A table of surface energy and mean nearest-neighbour distance for films that contain strontium

Calculations with PET-OMAD-S in UPET supply the surface energy and mean nearest-neighbour distance of 13 films that contain strontium, which the following table sets side by side.

```
crystal,crystal structure,film,surface energy (J/m²),mean nearest-neighbour distance (Å)
Rb5Sr2Bi3(100),I4/mmm,5.9 Å,0.214,3.53
Sr2Si(110),Pnma,6.4 Å,0.420,2.96
SrS(001),rock salt,17.7 Å,0.423,2.96
SrCaF4(11-20),R-3m,4.0 Å,0.498,2.26
SrMg2As2(10-11),P-3m1,6.8 Å,0.507,2.72
SrCaTeS(11-20),R3m,4.4 Å,0.556,2.76
SrCu2Sb2(100),P4/nmm,11.3 Å,0.624,2.71
SrIn2As2(11-20),P6_3/mmc,6.5 Å,0.712,2.69
SrScSi2Sn2(010),Amm2,6.4 Å,0.731,2.82
SrCaZn4P4(010),C2/m,4.0 Å,0.761,2.44
Sr2AlPd2(100),Fdd2,7.7 Å,0.854,2.70
SrCaTi2O6(100),I-42m,5.4 Å,0.903,1.94
SrCaO4(100),I422,9.7 Å,0.975,1.81
```

No crystal here has a surface energy above that of SrCaO4(100), 0.975 J/m², and none falls below that of Rb5Sr2Bi3(100), 0.214 J/m². Sort the crystals by surface energy, and their mean nearest-neighbour distances mostly run the other way. Compare SrScSi2Sn2(010) with SrCaF4(11-20). The surface energy is higher for SrScSi2Sn2(010), 0.731 J/m² against 0.498 J/m², and still the mean nearest-neighbour distance of SrScSi2Sn2(010) is larger: 2.82 Å against 2.26 Å.